# Effective hole mass, elastic constant C33, effective electron mass and elastic constant C11 of crystals that contain zinc

This table lists effective hole mass, elastic constant C33, effective electron mass and elastic constant C11 for 19 crystals that contain zinc, all calculated with r2SCAN in GPAW.

| crystal | structure | hole mass (mₑ) | C33 (GPa) | electron mass (mₑ) | C11 (GPa) |
|---|---|---|---|---|---|
| ZnIn2S4 | P-42m | 0.49 | 61 | 0.204 | 65.5 |
| ZnS | wurtzite | 0.48 | 156 | 0.200 | 130.3 |
| ZnCdSeS | P3m1 | 0.40 | 113 | 0.140 | 92.9 |
| CdZnS2 | P-4m2 | 0.38 | 94 | 0.174 | 109.5 |
| ZnIn2Se4 | P-42m | 0.34 | 56 | 0.145 | 58.0 |
| ZnSe | wurtzite | 0.33 | 129 | 0.130 | 108.0 |
| ZnHgS2 | P6_3mc | 0.30 | 126 | 0.109 | 90.6 |
| Zn3HgSe4 | P3m1 | 0.29 | 120 | 0.090 | 89.8 |
| ZnCdTe2 | P3m1 | 0.26 | 88 | 0.108 | 67.5 |
| ZnCdSe2 | P-4m2 | 0.26 | 78 | 0.109 | 91.9 |
| Zn2Hg2SeS3 | P3m1 | 0.26 | 126 | 0.090 | 84.0 |
| ZnCd2Se3 | I-4m2 | 0.25 | 73 | 0.102 | 86.5 |
| ZnAlSbSe | R3m | 0.23 | 116 | 0.136 | 99.8 |
| ZnCdTe2 | P-4m2 | 0.22 | 63 | 0.102 | 74.4 |
| ZnGeP2 | I-42d | 0.21 | 137 | 0.358 | 137.0 |
| ZnCdHgSe3 | P3m1 | 0.15 | 97 | 0.053 | 78.5 |
| ZnCdHgTe3 | P3m1 | 0.15 | 78 | 0.056 | 66.9 |
| ZnHgSe2 | P3m1 | 0.11 | 108 | 0.042 | 76.8 |
| ZnGeAs2 | I-42d | 0.10 | 111 | 0.043 | 112.1 |

The range of elastic constant C33 runs from 56 GPa for ZnIn2Se4 up to 156 GPa for ZnS. Roughly speaking, crystals with a higher elastic constant C33 tend to have a higher elastic constant C11 too. It doesn't hold for Zn2Hg2SeS3 compared with CdZnS2. Its elastic constant C33 is higher (126 GPa against 94 GPa), yet its elastic constant C11, at 84.0 GPa, is lower than that of CdZnS2, at 109.5 GPa. ZnHgS2 and ZnGeAs2 don't follow it either: ZnHgS2 has the higher elastic constant C33, 126 GPa to 111 GPa for ZnGeAs2, but an elastic constant C11 of 90.6 GPa, which is lower than the 112.1 GPa of ZnGeAs2. Take the 3 crystals that contain tellurium: mean elastic constant C33 76 GPa. The others: mean elastic constant C33 106 GPa.